Below are the minimum direct gap, effective electron mass and effective hole mass of 13 crystals that contain silicon. The calculations used GFN1-xTB as implemented in tblite. All structures had been relaxed beforehand with PBE. The mean atomic mass was obtained from the formula and is not an output of the runs.

| crystal | structure | minimum direct gap (eV) | electron mass (mₑ) | mean atomic mass (u) | hole mass (mₑ) |
|---|---|---|---|---|---|
| Si3N4 | P31c | 5.183 | 0.9 | 20.0 | 2.4 |
| Si7SnC8 | P3m1 | 2.482 | 0.7 | 25.7 | 1.7 |
| Si7PbC8 | P3m1 | 2.296 | 0.5 | 31.2 | 1.6 |
| Si5SnC6 | P3m1 | 2.730 | 0.8 | 27.6 | 1.6 |
| TiSi4C5 | R3m | 0.903 | 1.7 | 22.0 | 1.4 |
| ZrSi6C7 | R3m | 1.189 | 4.2 | 24.6 | 1.4 |
| ZrSi4C5 | R3m | 1.241 | 4.1 | 26.4 | 1.3 |
| Si7SnC8 | Cm | 2.478 | 0.6 | 25.7 | 1.3 |
| Si6SnC7 | I-4m2 | 2.007 | 0.4 | 26.5 | 1.0 |
| Si7GeC8 | P3m1 | 2.872 | 0.5 | 22.8 | 1.0 |
| Si6GeC7 | R3m | 2.976 | 0.5 | 23.2 | 0.9 |
| Si13Ge | R3m | 1.071 | 0.4 | 31.3 | 0.3 |
| Si9Ge | R3m | 1.090 | 0.3 | 32.5 | 0.3 |

Crystals with a larger effective electron mass mostly have a larger effective hole mass as well. ZrSi4C5 and Si7SnC8 (P3m1) run counter to this tendency. The effective electron mass of ZrSi4C5 (4.1 mₑ) exceeds that of Si7SnC8 (P3m1) (0.7 mₑ), whereas the effective hole mass of ZrSi4C5 (1.3 mₑ) is smaller than that of Si7SnC8 (P3m1) (1.7 mₑ).

ZrSi6C7 and Si3N4 also go against the tendency. With 4.2 mₑ, ZrSi6C7 has a larger effective electron mass than Si3N4 with 0.9 mₑ. Its effective hole mass is nevertheless smaller: 1.4 mₑ against 2.4 mₑ. The effective hole mass neither rises nor falls all the way along the series Si7GeC8 1.0 mₑ, Si7SnC8 (P3m1) 1.7 mₑ, Si7PbC8 1.6 mₑ. The 4 crystals that contain germanium have a mean effective hole mass of 0.6 mₑ, the others a mean of 1.5 mₑ.